Crystals that contain gallium: elastic constant C44, mean nearest-neighbour distance, density and elastic constant C33

Below are the elastic constant C44, mean nearest-neighbour distance, density and elastic constant C33 of 17 crystals that contain gallium, all calculated in SevenNet 0.13.0 at the SevenNet-l3i5 level.

| crystal | structure | C44 (GPa) | mean nearest-neighbour distance (Å) | density (g/cm³) | C33 (GPa) |
|---|---|---|---|---|---|
| Sr4Al3GaGe4 | P-6m2 | 20.2 | 2.81 | 4.3 | 51 |
| TaGa2Ni | I4/mmm | 13.6 | 2.72 | 10.3 | 177 |
| GaIn3Sb2As2 | R3m | 15.0 | 2.69 | 5.3 | 70 |
| ScAlGaInSe6 | R3 | 14.1 | 2.61 | 5.1 | 95 |
| GaHgSbSe | R3m | 14.0 | 2.60 | 6.5 | 67 |
| Al3GaSe6 | R-3 | 14.1 | 2.56 | 4.7 | 71 |
| Ga2InAs3 | P6_3mc | 23.5 | 2.54 | 5.1 | 96 |
| MgGa3Ni4 | R-3m | 15.3 | 2.50 | 7.7 | 205 |
| Al3GaSb2P2 | P-4m2 | 35.1 | 2.49 | 3.8 | 84 |
| ScAlGaInS6 | R3 | 24.4 | 2.46 | 3.7 | 131 |
| GaTlCu2S4 | I-4 | 29.1 | 2.35 | 5.2 | 88 |
| Ga2InSbN4 | P-42m | 25.6 | 2.05 | 6.3 | 203 |
| Lu6AlGaO12 | R-3 | 68.3 | 2.05 | 8.8 | 221 |
| Na3Sc3Ga2N6 | P-6 | 47.7 | 2.03 | 3.7 | 216 |
| AlGa3Ag4O8 | R-3m | 16.1 | 2.01 | 6.7 | 401 |
| Zn2Ga2O5 | P6_3/mmc | 45.2 | 1.97 | 5.7 | 281 |
| Al3Ga2N5 | R3m | 87.9 | 1.91 | 4.4 | 389 |

The mean nearest-neighbour distance mostly falls as the elastic constant C44 rises: a higher elastic constant C44 tends to come with a smaller mean nearest-neighbour distance. Al3GaSb2P2 goes against this: its elastic constant C44 is higher than that of AlGa3Ag4O8 (35.1 GPa against 16.1 GPa), yet its mean nearest-neighbour distance is larger (2.49 Å against 2.01 Å). The same holds for Sr4Al3GaGe4 relative to Al3GaSe6: with 20.2 GPa against 14.1 GPa, Sr4Al3GaGe4 has the higher elastic constant C44, and its mean nearest-neighbour distance is nevertheless larger, at 2.81 Å against 2.56 Å. For the 3 crystals that contain nitrogen, the elastic constant C44 averages 53.7 GPa. For the others it averages 24.9 GPa. The highest elastic constant C44 belongs to Al3Ga2N5 (87.9 GPa), the lowest to TaGa2Ni (13.6 GPa). Not all of these crystals need be makeable: such calculations do not show this, and some exist only on paper.